**Calculated mean nearest-neighbour distance, formation energy and density of crystals of space group P4/nmm that contain oxygen**

The table lists the mean nearest-neighbour distance, formation energy and density of 6 crystals of space group P4/nmm that contain oxygen, calculated with SevenNet-0+D3(BJ) in SevenNet.

```
crystal     mean nearest-neighbour distance (Å)  formation energy (eV/atom)  density (g/cm³)
LiInO2                                    1.999                       -1.72            5.441
BaSrZrSnO6                                2.236                       -2.87            6.118
ZrSO                                      2.380                       -2.61            5.610
NbPO5                                     1.610                       -2.47            3.915
BaSrZrHfO6                                2.243                       -3.42            6.733
BiClO                                     2.570                       -1.45            7.767
```

In most cases, the higher the density, the larger the mean nearest-neighbour distance. The trend does not hold for BaSrZrSnO6 and ZrSO, among others: BaSrZrSnO6 has the higher density of the two (6.118 g/cm³ against 5.610 g/cm³) but a smaller mean nearest-neighbour distance (2.236 Å against 2.380 Å). BiClO has the largest mean nearest-neighbour distance (2.570 Å) and NbPO5 the smallest mean nearest-neighbour distance (1.610 Å).